# Minimum direct gaps in a set of crystals that contain aluminium

For 8 crystals that contain aluminium, the minimum direct gaps were calculated with WC using FLEUR, and the results are collected in the table below. The geometries used here are not relaxed with the same method as the properties. They come from an earlier relaxation with PBE. The column for mean atomic mass follows from each formula alone and is independent of the calculations.

| crystal | minimum direct gap (eV) | mean atomic mass (u) |
|---|---|---|
| AlGa2As3 (P3m1) | 0.4 | 65.2 |
| AlBN2 (R3m) | 3.9 | 16.5 |
| AlAs (zinc blende) | 1.6 | 51.0 |
| Al2HgS4 (spinel) | 1.2 | 54.7 |
| Al2GaAs2P (P3m1) | 1.0 | 50.8 |
| Al3As2P (Imm2) | 1.5 | 43.6 |
| ZnAl2O4 (spinel) | 3.8 | 26.2 |
| Lu2YAl3O9 (Cmmm) | 3.5 | 44.3 |

Crystals with a higher mean atomic mass tend, on the whole, to have a smaller minimum direct gap. AlAs and Al2GaAs2P illustrate an exception: the mean atomic mass of AlAs (51.0 u) is higher than that of Al2GaAs2P (50.8 u), but the minimum direct gap of AlAs (1.6 eV) is larger than that of Al2GaAs2P (1.0 eV). The 4 crystals that contain arsenic have a mean minimum direct gap of 1.1 eV, against 3.1 eV for the rest. A near match in mean atomic mass, 43.6 u for Al3As2P and 44.3 u for Lu2YAl3O9, does not carry over to the minimum direct gap, which is 1.5 eV and 3.5 eV respectively. The minimum direct gap ranges from 0.4 eV for AlGa2As3 up to 3.9 eV for AlBN2.